### Table of maximum atomic spin moment and maximum gap near the Fermi level for point defects in crystals that contain oxygen

This page lists the maximum atomic spin moment and maximum gap near the Fermi level of 10 point defects in crystals that contain oxygen. I calculated all values with r2SCAN+D3(BJ)-ATM in the unnamed code. Before these calculations, the structures had been relaxed with r2SCAN.

```
crystal   crystal structure                                      defect  max. spin moment of an atom (μB)  max. gap near the Fermi level (eV)
YScTa2O8                 P2                                     6.25% F                             0.269                               4.225
Ca2Nb2O7              Fd-3m                  Sn-doped, cell of 44 atoms                             0.248                               2.712
ScGaO3                   Cm                  Hg-doped, cell of 30 atoms                             0.192                               2.713
KLi4NbO5                P-1         Li-on-Nb antisite, cell of 44 atoms                             0.743                               3.105
Na4SeSO8               F222                   F-doped, cell of 28 atoms                             0.217                               3.147
Tl2O                      –          O vacancy, sheet, cell of 35 atoms                             0.000                               0.479
MgTiO3                    –  Ti-on-Mg antisite, sheet, cell of 30 atoms                             0.539                               2.427
HfVO4                  P2_1           Li interstitial, cell of 25 atoms                             1.148                               1.134
HfO2                 Pca2_1                Hf vacancy, cell of 23 atoms                             0.860                               3.579
TiO2               P4_2/mnm                  Ge-doped, cell of 48 atoms                             0.378                               2.034
```

The largest maximum gap near the Fermi level in the table belongs to YScTa2O8 with 6.25% F (4.225 eV), the smallest to the O vacancy in Tl2O (0.479 eV). Knowing the maximum atomic spin moment of a crystal here tells you little about its maximum gap near the Fermi level.